**The change in volume per atom, distance to the site's neighbours, gap between filled and empty levels and maximum atomic spin moment of point defects in crystals that contain oxygen from calculation**

Below are the change in volume per atom, distance to the site's neighbours, gap between filled and empty levels and maximum atomic spin moment of 7 point defects in crystals that contain oxygen, obtained from PW91 calculations in SIESTA.

| crystal | crystal structure | defect | change in volume (%) | mean distance to neighbours (Å) | gap between filled and empty levels (eV) | max. spin moment of an atom (μB) |
|---|---|---|---|---|---|---|
| Cd2As2O7 | C2/m | N-doped, cell of 33 atoms | 0.1 | 1.81 | 0.53 | 0.7 |
| ScNbPb2O6 | Amm2 | 8.33% N | 0.8 | 2.24 | 0.00 | 0.7 |
| ZrHf2TiO8 | Pmm2 | N-doped, cell of 24 atoms | 0.7 | 1.97 | 0.68 | 0.7 |
| ZrTiPb2O6 | Pmm2 | 8.33% P | 9.8 | 2.77 | 0.00 | 0.5 |
| PdSeO4 | C2/c | 25% Ag | -1.3 | 2.23 | 0.09 | 0.3 |
| NaRhO2 | R-3m | 25% Mg, −3% biaxial strain in the (0001) plane | -2.4 | 2.16 | 0.33 | 0.8 |
| Zn2SiO4 | I-42d | In-doped, cell of 28 atoms | 5.3 | 2.07 | 0.00 | 0.2 |

Crystals with a larger distance to the site's neighbours tend to have a smaller gap between filled and empty levels. The trend does not hold for PdSeO4 with 25% Ag relative to In-doped Zn2SiO4. The distance to the site's neighbours is larger for PdSeO4 with 25% Ag (2.23 Å) than for In-doped Zn2SiO4 (2.07 Å), while the gap between filled and empty levels is larger for PdSeO4 with 25% Ag (0.09 eV) than for In-doped Zn2SiO4 (0.00 eV).